Below are the maximum atomic spin moment and density of states near the Fermi level of 8 point defects in crystals that contain silver. All values come from calculations with PBE in Quantum ESPRESSO.

| crystal | crystal structure | defect | max. spin moment of an atom (μB) | DOS within 0.4 eV of the Fermi level (states/eV per atom) |
|---|---|---|---|---|
| LiMg3Ag4 | Im-3m | Mn-doped, cell of 32 atoms | 4.09 | 0.36 |
| Ag | fcc | 3.7% Fe | 3.17 | 0.41 |
| Zn5Ni4Ag | P4/mmm | 25% Fe | 2.45 | 0.45 |
| Ni3Ag3Sn2 | P-4m2 | 16.7% Fe | 2.44 | 0.59 |
| VAlAg2O4 | P-3m1 | O interstitial, cell of 33 atoms | 1.08 | 0.23 |
| Ni4CuAgSn2 | R-3m | 25% Co, +1.6% biaxial strain in the (0001) plane | 0.97 | 0.74 |
| Al3CoAg2 | P3m1 | Cd-doped, cell of 24 atoms | 0.74 | 0.47 |
| TiAg3 | Cu3Au type | 25% Hf | 0.01 | 1.54 |

Of all entries, TiAg3 with 25% Hf shows the highest density of states near the Fermi level and the O interstitial in VAlAg2O4 the lowest, with 1.54 states/eV per atom and 0.23 states/eV per atom respectively. Crystals with a larger maximum atomic spin moment mostly have a lower density of states near the Fermi level. The tendency does not hold for Ag with 3.7% Fe and the O interstitial in VAlAg2O4. Of the two, Ag with 3.7% Fe has the larger maximum atomic spin moment (3.17 μB against 1.08 μB), while its density of states near the Fermi level is higher: 0.41 states/eV per atom against 0.23 states/eV per atom.